Work function, density of states near the Fermi level, mean nearest-neighbour distance and surface energy across films with (100) faces that contain tin

We report work function, density of states near the Fermi level, mean nearest-neighbour distance and surface energy of 9 films with (100) faces that contain tin, all computed with PBEsol using GPAW.

\begin{tabular}{lrrrrrr}
\hline
crystal & crystal structure & film & work function (eV) & DOS within 0.2 eV of the Fermi level (states/eV per atom) & mean nearest-neighbour distance (Å) & surface energy (J/m²) \\
\hline
Tl2SnPbTe4(100) & C2/m & 22.2 Å & 4.23 & 0.6 & 3.08 & 0.31 \\
Li2Sn5(100) & P4/mbm & 5.1 Å & 3.80 & 0.4 & 2.91 & 0.51 \\
GaSn2Pb2(100) & P2/c & 12.2 Å & 3.85 & 0.4 & 2.86 & 0.46 \\
CuAgPdSn(100) & Pmn2\_1 & 9.0 Å & 4.65 & 0.4 & 2.71 & 1.02 \\
NiAg2Sn(100) & P4/nmm & 8.3 Å & 4.50 & 0.4 & 2.63 & 1.10 \\
MnCu2Sn(100) & Ama2 & 4.3 Å & 4.45 & 0.6 & 2.58 & 1.14 \\
CuAgSn(100) & I4/mmm & 4.1 Å & 4.34 & 0.5 & 2.57 & 0.92 \\
Mn2CuSn(100) & Ama2 & 8.6 Å & 4.48 & 0.8 & 2.56 & 1.45 \\
Ni2CuSn(100) & Ama2 & 8.5 Å & 4.77 & 0.7 & 2.52 & 1.42 \\
\hline
\end{tabular}

Extremes of mean nearest-neighbour distance: Tl2SnPbTe4(100) at 3.08 Å and Ni2CuSn(100) at 2.52 Å. Where the mean nearest-neighbour distance is larger, the surface energy is usually lower.

Compared with CuAgSn(100), NiAg2Sn(100) has a larger mean nearest-neighbour distance, 2.63 Å against 2.57 Å, but a higher surface energy, 1.10 J/m² against 0.92 J/m². CuAgSn(100) and Mn2CuSn(100) have nearly the same mean nearest-neighbour distance (2.57 Å and 2.56 Å) but clearly different surface energies (0.92 J/m² and 1.45 J/m²).